## Computed work function and density of states near the Fermi level for films with (001) faces

We calculated the work function and density of states near the Fermi level of 12 films with (001) faces with PW91, running the calculations in GPAW 26.7.0. The table gathers the results. The structures used here were relaxed beforehand with PBE, another method.

```
crystal       crystal structure                     film  work function (eV)  DOS within 0.2 eV of the Fermi level (states/eV per atom)
FeReMo(001)                   –  13 Å, Re at the surface               5.333                                                      1.010
Rh(001)                     fcc                    9.6 Å               5.118                                                      1.615
FeMo2(001)                    –  13 Å, Mo at the surface               4.959                                                      0.918
Ta2Mo(001)                 Fmmm                   20.4 Å               4.703                                                      0.970
Co(001)                     fcc                    8.8 Å               4.663                                                      1.177
TiTaSi4(001)                  –   9 Å, Ta at the surface               4.196                                                      0.711
AuSn4(001)                 Ccce                   13.1 Å               4.157                                                      0.524
YScSb2(001)                   –   12 Å, Y at the surface               4.144                                                      0.195
HfTiSi4(001)                  –   9 Å, Hf at the surface               3.628                                                      0.591
TaNb2C3(001)             I4/mmm                    6.7 Å               3.581                                                      0.387
TiN(001)              rock salt                    4.2 Å               2.719                                                      0.570
HfN(001)              rock salt                    6.8 Å               2.359                                                      0.337
```

The largest work function belongs to FeReMo(001) (5.333 eV), the smallest to HfN(001) (2.359 eV). In this table, density of states near the Fermi level and work function tend to move in the same direction, with a higher density of states near the Fermi level in most cases pairing with a larger work function.

TiN(001) and YScSb2(001) run against this tendency. TiN(001) has the higher density of states near the Fermi level of the two (0.570 states/eV per atom and 0.195 states/eV per atom), while its work function is smaller (2.719 eV and 4.144 eV). Group the crystals by whether they contain molybdenum. The 3 that do have a mean work function of 4.998 eV, the others one of 3.841 eV.